For 17 crystals that contain cobalt, the formation energy and maximum atomic spin moment were calculated with PBEsol. The calculations were performed with VASP 6.6.1, and the results are collected in the table.

```
crystal         structure  formation energy (eV/atom)  max. spin moment of an atom (μB)
ScCoH2               Pmmm                       −0.27                              0.10
Co3PtSnS2            R-3m                       −0.15                              0.78
Li3Co2NiO6           C2/m                       −1.52                              0.82
Al2Co3Ru3           P-6m2                       −0.06                              0.85
CoCu4Ag                Pm                        0.16                              1.39
La2CoSiO6          P4/mmm                       −2.79                              1.42
CoNi                 Imma                        0.01                              1.63
Co3Ni3Pt2            C2/m                       −0.02                              1.70
CoAg4                I4/m                        0.28                              1.73
Co5Ni4Pt             P3m1                        0.05                              1.76
Fe3Co2Ni2W           Cmm2                        0.00                              2.25
Fe6CoPd              Amm2                        0.05                              2.71
Fe3Co3Ni3PdPt2         Pm                       −0.03                              2.77
Mn3Co2Ni7            Pmmm                       −0.04                              2.82
Rb3CoF6            I4/mmm                       −2.35                              3.09
Mn3CoNi2Pt2          C2/m                       −0.07                              3.18
GdFeCoGe2           I-4m2                       −0.62                              6.80
```

Of the crystals listed, GdFeCoGe2 has the largest maximum atomic spin moment (6.80 μB) and ScCoH2 the smallest maximum atomic spin moment (0.10 μB). For the crystals in the table, the formation energy gives no clear indication of the maximum atomic spin moment. When the crystals are divided according to whether they contain iron, the mean maximum atomic spin moment is 3.63 μB for the 4 that do and 1.64 μB for those that do not.